## Band gaps computed for a set of crystals of two elements

We calculated the band gaps of 18 crystals of two elements with r2SCANh. The runs were done in VASP 6.6.1. The table below collects the results. The mean atomic mass follows from the composition. It is not an output of the calculations.

<table>
<tr><th>crystal</th><th>mean atomic mass (u)</th><th>band gap (eV)</th></tr>
<tr><td>KBr (CsCl type)</td><td>59.5</td><td>5.39</td></tr>
<tr><td>CaO (rock salt)</td><td>28.0</td><td>5.27</td></tr>
<tr><td>SrCl2 (fluorite)</td><td>52.8</td><td>6.62</td></tr>
<tr><td>SrO (zinc blende)</td><td>51.8</td><td>3.64</td></tr>
<tr><td>BeSe (zinc blende)</td><td>44.0</td><td>3.66</td></tr>
<tr><td>CaF2 (fluorite)</td><td>26.0</td><td>9.04</td></tr>
<tr><td>CaSe (zinc blende)</td><td>59.5</td><td>4.22</td></tr>
<tr><td>ZnS (zinc blende)</td><td>48.7</td><td>3.39</td></tr>
<tr><td>CdSe (zinc blende)</td><td>95.7</td><td>1.57</td></tr>
<tr><td>NaH (rock salt)</td><td>12.0</td><td>5.08</td></tr>
<tr><td>BAs (zinc blende)</td><td>42.9</td><td>1.96</td></tr>
<tr><td>PbSe (rock salt)</td><td>143.1</td><td>1.03</td></tr>
<tr><td>KBr (rock salt)</td><td>59.5</td><td>5.71</td></tr>
<tr><td>ZnSe (zinc blende)</td><td>72.2</td><td>2.51</td></tr>
<tr><td>PbSe (zinc blende)</td><td>143.1</td><td>1.20</td></tr>
<tr><td>PtSe2 (CdI2 type)</td><td>117.7</td><td>0.64</td></tr>
<tr><td>WSe2 (P6_3/mmc)</td><td>113.9</td><td>1.61</td></tr>
<tr><td>CdTe (zinc blende)</td><td>120.0</td><td>1.65</td></tr>
</table>

We observe an inverse trend between the mean atomic mass and the band gap. Exceptions may occur. KBr (CsCl type) and BAs run against this trend. KBr (CsCl type) has the higher mean atomic mass (59.5 u against 42.9 u). Yet its band gap is larger (5.39 eV against 1.96 eV).